## Summary of band gap and volume per atom for crystals of space group Pm

Below are the band gap and volume per atom of 11 crystals of space group Pm. All values were calculated with SCAN in VASP 6.6.1.

| crystal | band gap (eV) | volume per atom (Å³) |
|---|---|---|
| Sc3Al3Ga2N8 | 3.22 | 12.005 |
| SiGe5N8 | 2.85 | 12.166 |
| HfMoO5 | 1.25 | 12.725 |
| MgZn2CdO4 | 1.21 | 13.385 |
| V2W2Si5Ge3 | 0.00 | 13.543 |
| PdPt3Si3Ge | 0.00 | 14.990 |
| ZrNbRu2Si2 | 0.00 | 15.127 |
| Zr2HfNbSi4 | 0.00 | 16.757 |
| Cd5HgS6 | 1.06 | 25.282 |
| GaIn3SbAs3 | 0.00 | 28.338 |
| SiGe5Sb8 | 0.00 | 30.616 |

Where the volume per atom was larger, the band gap was usually smaller. Cd5HgS6 and V2W2Si5Ge3 went against this. Cd5HgS6 had the larger volume per atom, 25.282 Å³ against 13.543 Å³, but its band gap, 1.06 eV, was larger than the 0.00 eV of V2W2Si5Ge3. At the top of the range in volume per atom stood SiGe5Sb8 with 30.616 Å³, and at the bottom Sc3Al3Ga2N8 with 12.005 Å³.